## The minimum direct gap, density and volume per atom of crystals of space group I4_1/amd

The table below gives the minimum direct gap, density and volume per atom of 6 crystals of space group I4_1/amd, calculated with TPSS in VASP 6.6.1. The mean atomic mass in the table is not a calculated result. It follows directly from the chemical formula.

```
crystal  minimum direct gap (eV)  mean atomic mass (u)  density (g/cm³)  volume per atom (Å³)
SnO2                         2.0                    50             5.96                13.990
LiInO2                       2.5                    38             5.81                10.992
LiGaO2                       3.7                    27             5.13                 8.799
LaVO4                        3.1                    42             4.54                15.462
LiYO2                        4.5                    32             4.17                12.740
LiAlO2                       6.4                    16             3.48                 7.867
```

The volume per atom runs from 7.867 Å³ for LiAlO2 up to 15.462 Å³ for LaVO4. A higher mean atomic mass usually goes with a larger volume per atom in this table. This is a tendency, and it has exceptions. SnO2 and LaVO4 run against this: SnO2 has the higher mean atomic mass (50 u against 42 u), yet its volume per atom is smaller (13.990 Å³ against 15.462 Å³). Going down a group changes one element at a time in LiAlO2 7.867 Å³, LiGaO2 8.799 Å³, LiInO2 10.992 Å³, and the volume per atom increases at every step.